## Point defects in crystals that contain arsenic: calculated change in volume per atom and distance to the site's neighbours

The following table summarises the change in volume per atom and distance to the site's neighbours of 13 point defects in crystals that contain arsenic, each calculated with MACE-MPA-0+D3(BJ) as implemented in MACE.

| crystal | crystal structure | defect | change in volume (%) | mean distance to neighbours (Å) |
|---|---|---|---|---|
| Al2AsP | P-4m2 | 25% Ge | 2.71 | 2.4649 |
| GaAs | zinc blende | Fe-doped, cell of 32 atoms | −0.88 | 2.3688 |
| TaAs2 | C2/m | 8.33% Nb | −0.09 | 2.8328 |
| AlGa3As3P | Cm | 8.33% Ge | −0.30 | 2.4531 |
| AlGa2As2P | Pm | Be-doped, cell of 24 atoms | −2.04 | 2.2610 |
| B3AsP2 | Pmm2 | Ge-doped, cell of 24 atoms | 4.97 | 2.2529 |
| CoAsS | P2_13 | 12.5% P | −0.40 | 2.2659 |
| As5P | Aem2 | Te-doped, cell of 36 atoms | 1.44 | 2.7045 |
| GaInSbAs | Pm | 25% S | −3.25 | 2.5328 |
| Ga4SbAs3 | R3m | 6.25% Sn | 1.45 | 2.7049 |
| GaInAs2 | P3m1 | Si-doped, cell of 36 atoms | −0.28 | 2.4747 |
| Ga3AsP2 | Cmc2_1 | 16.7% Zn | 0.03 | 2.3891 |
| Al7Sb3As4 | R3m | Ga-doped, cell of 42 atoms | 0.11 | 2.5037 |

In this table, the change in volume per atom and the distance to the site's neighbours show no clear relation to each other. The distance to the site's neighbours ranges from 2.2529 Å for Ge-doped B3AsP2 to 2.8328 Å for TaAs2 with 8.33% Nb.